**Values of formation energy and mean nearest-neighbour distance for crystals that contain cobalt**

Here we look at 12 crystals that contain cobalt. For each one the table gives formation energy and mean nearest-neighbour distance, calculated with PBEsol using VASP.

```
crystal,structure,formation energy (eV/atom),mean nearest-neighbour distance (Å)
Ta4CoNi,P4/nmm,0.3142,2.5349
CoRuMo2,P3m1,0.2031,2.5803
Co2W,P6_3/mmc,-0.0520,2.4234
AlFe2Co,P4/mmm,-0.1327,2.4358
AlFe3Co2Ni2,I4mm,-0.1365,2.4219
MnCoPdPt5,Pmm2,-0.1388,2.6729
GdCo3Ni2,P6/mmm,-0.1549,2.4656
Ti2NbAl5Co4,Pm,-0.3338,2.5331
Zr6InCoSb,P-62m,-0.4553,2.7912
Co2NiRuSi8,Cmmm,-0.4980,2.3117
HfAlCo2,P4/mmm,-0.5298,2.5544
Al4CoNi2Cu,Pmmm,-0.5501,2.4737
```

The mean nearest-neighbour distance and the formation energy show no clear relation in this table.